# Mean nearest-neighbour distance, longitudinal speed of sound and effective electron mass for a set of crystals that contain barium

Values of mean nearest-neighbour distance, longitudinal speed of sound and effective electron mass for 14 crystals that contain barium are given below. They were calculated with Quantum ESPRESSO 7.5 at the PBE level.

| crystal | mean nearest-neighbour distance (Å) | longitudinal speed of sound (km/s) | electron mass (mₑ) |
|---|---|---|---|
| Ba2TiPbO6 (Fm-3m) | 2.20 | 5.738 | 0.4 |
| BaSrZrTiO6 (F-43m) | 2.18 | 7.078 | 0.6 |
| BaCl2 (fluorite) | 3.20 | 3.612 | 0.4 |
| Ba3MgS4 (Pm-3m) | 3.13 | 4.529 | 0.2 |
| BaSr3Cl4F4 (I4mm) | 2.74 | 4.235 | 0.6 |
| Ba3SrCl4F4 (I4mm) | 2.79 | 3.898 | 0.6 |
| BaO (rock salt) | 2.79 | 4.452 | 0.5 |
| BaSr3F8 (Pm-3m) | 2.57 | 4.808 | 0.5 |
| BaSeS (Cc) | 2.60 | 3.377 | 0.3 |
| BaSrF4 (R-3m) | 2.57 | 4.521 | 0.5 |
| BaS (rock salt) | 3.22 | 4.205 | 0.4 |
| BaZrO3 (cubic perovskite) | 2.29 | 6.718 | 0.5 |
| Ba2ZrPbO6 (Fm-3m) | 2.29 | 5.637 | 0.4 |
| BaSrLiReO6 (F-43m) | 2.11 | 4.790 | 1.0 |

Where the mean nearest-neighbour distance is larger, the longitudinal speed of sound is mostly lower. An exception: Ba3MgS4 has a larger mean nearest-neighbour distance than BaSeS (3.13 Å against 2.60 Å), yet its longitudinal speed of sound of 4.529 km/s is higher than the 3.377 km/s of BaSeS. Of the crystals listed, 3 contain zirconium. Their mean longitudinal speed of sound is 6.478 km/s, against 4.379 km/s for the others. The highest longitudinal speed of sound is found for BaSrZrTiO6, with 7.078 km/s. The lowest is found for BaSeS, with 3.377 km/s.